For 15 crystals of four elements, the table lists elastic constant C44, minimum optical phonon frequency, maximum zone-centre phonon frequency without LO shift and elastic constant C13. These are calculated values, obtained with WC in SIESTA.

| crystal | structure | C44 (GPa) | min. optical phonon at Γ (cm⁻¹) | max. phonon at Γ, no LO shift (cm⁻¹) | C13 (GPa) |
|---|---|---|---|---|---|
| TiZn2PbO6 | R3 | 58 | 115.34 | 660.4 | 122 |
| Sr3ZrTi2O9 | P-3m1 | 119 | 32.10 | 851.4 | 111 |
| Sr2ZrPbO6 | P4/mmm | 61 | −180.68 | 783.7 | 67 |
| Cu2HgSiSe4 | I-42m | 30 | 29.12 | 399.6 | 67 |
| Ga3CuP2Se2 | P-4m2 | 47 | 53.03 | 363.5 | 59 |
| Ba2CaB2O6 | R-3m | 11 | 46.72 | 1216.4 | 58 |
| SnPbSeS | R3m | 52 | 61.88 | 188.3 | 46 |
| ZnAlPSe | R3m | 32 | 73.99 | 445.4 | 40 |
| SrGaCuP2 | I-4m2 | 7 | 72.80 | 304.7 | 39 |
| Li2HgSiSe4 | I-42m | 11 | 31.37 | 445.0 | 30 |
| LiHgSnSb2 | P-4m2 | 14 | 31.76 | 263.1 | 29 |
| CsKHfF6 | P3m1 | 9 | −30.87 | 590.0 | 19 |
| SrCaPBr | P4/mmm | 20 | 68.95 | 213.2 | 11 |
| CsPbBr2Cl | P4/mmm | 5 | −33.05 | 155.1 | 7 |
| BaCa2PbSe | P4/mmm | 9 | −69.85 | 295.1 | 6 |

In most cases a higher elastic constant C44 goes with a higher elastic constant C13, although there are exceptions. SrCaPBr goes against this: its elastic constant C44 is higher than that of SrGaCuP2 (20 GPa against 7 GPa), yet its elastic constant C13 is lower (11 GPa against 39 GPa). Of all the crystals here, Sr3ZrTi2O9 has the highest elastic constant C44 (119 GPa) and CsPbBr2Cl the lowest (5 GPa). The 4 crystals that contain oxygen have a mean elastic constant C44 of 62 GPa, compared with 21 GPa for the rest. Imaginary phonon frequencies are given as negative numbers in the table. A negative value therefore means the structure isn't stable in this form.